Listed here are 15 crystals of two elements with their minimum direct gaps. The values were calculated with GLLB-SC, using GPAW. The calculations start from structures relaxed beforehand with r2SCAN. The mean atomic mass is not a calculated result but follows directly from the formula.

\begin{tabular}{lrrr}
\hline
crystal & structure & minimum direct gap (eV) & mean atomic mass (u) \\
\hline
Mg2Ge & antifluorite & 1.68 & 40.4 \\
MgSe & wurtzite & 5.02 & 51.6 \\
SiGe5 & I-4m2 & 0.80 & 65.2 \\
SiO2 & P6\_422 & 9.98 & 20.0 \\
Si7Ge & Cm & 1.31 & 33.7 \\
TiO2 & P6\_222 & 5.95 & 26.6 \\
CaTe & rock salt & 4.21 & 83.8 \\
Ga2O3 & Pbcn & 4.69 & 37.5 \\
V2O5 & Pbam & 2.54 & 26.0 \\
SnO2 & Pbcn & 3.57 & 50.2 \\
In2O3 & R-3c & 2.95 & 55.5 \\
CaBr2 & rutile & 8.01 & 66.6 \\
In2O3 & C2/m & 2.84 & 55.5 \\
CaI2 & rutile & 6.02 & 98.0 \\
Ta2O5 & Cm & 5.61 & 63.1 \\
\hline
\end{tabular}

In this table the largest minimum direct gap belongs to SiO2 (9.98 eV) and the smallest to SiGe5 (0.80 eV). The minimum direct gap and the mean atomic mass show no clear relation in this table. Among the entries, 3 crystals contain germanium. Their mean minimum direct gap is 1.26 eV, while that of the others is 5.12 eV. Although the minimum direct gap of TiO2 (5.95 eV) is close to that of CaI2 (6.02 eV), the mean atomic mass is 26.6 u for the one and 98.0 u for the other.